## Results for crystals of space group P2_1/c: density, band gap and volume per atom

Entries: 16 crystals of space group P2_1/c. Columns: density, band gap and volume per atom, as calculated with PBE+D3(BJ) in VASP. The mean atomic mass is not a calculated result. It follows from the formula.

```
crystal	density (g/cm³)	band gap (eV)	mean atomic mass (u)	volume per atom (Å³)
HfSe2	8.4	0.50	112.1	22.245
Au3F8	7.3	0.00	67.5	15.313
AgSb2	6.7	0.26	117.1	28.897
LiAuI4	6.2	0.50	118.6	31.929
CuTe2Br	6.0	0.62	99.7	27.553
AgF2	5.3	0.00	48.6	15.267
CuAgF4	5.2	0.00	41.2	13.093
AgP2	5.2	0.56	56.6	18.219
InH3O3	4.1	3.01	23.7	9.559
SiSe2	4.0	1.99	62.0	25.724
Se3Cl2	4.0	1.56	61.6	25.812
K2GeBr6	3.8	0.91	70.0	30.501
ScH3O3	2.5	4.91	13.7	9.009
P2S3	2.4	1.40	31.6	21.567
S3Cl2	2.4	1.74	33.4	23.605
SiS2	2.3	2.92	30.7	22.258
```

Crystals with a higher density mostly have a smaller band gap. Not every pair follows this. For InH3O3 the density is 4.1 g/cm³, for P2S3 it is 2.4 g/cm³, yet the band gap of InH3O3, at 3.01 eV, is larger than the 1.40 eV of P2S3.

The density is highest for HfSe2 and lowest for SiS2, at 8.4 g/cm³ and 2.3 g/cm³. Of the entries, 3 contain sulfur. Their density averages 2.4 g/cm³, that of the others 5.3 g/cm³.